Listed below are 8 crystals that contain sulfur with their band gap and volume per atom, as calculated with PBEsol in VASP.

```
crystal           band gap (eV)  volume per atom (Å³)
WS2 (R3m)                  1.17                 18.17
HgS (rock salt)            0.00                 20.41
LaAgS2 (R-3m)              2.17                 21.89
Zr3S (P6_322)              0.00                 21.10
PbS (CsCl type)            0.00                 22.95
TiS2 (CdI2 type)           0.00                 18.31
Sn2S3 (Pnma)               0.63                 23.34
SiS2 (I-42d)               2.92                 22.34
```

The volume per atom ranged from 18.17 Å³ for WS2 to 23.34 Å³ for Sn2S3. In these data, the volume per atom did not follow the band gap in any recognisable way.

As is usual with PBEsol, the calculated band gaps were expected to be smaller than measured values.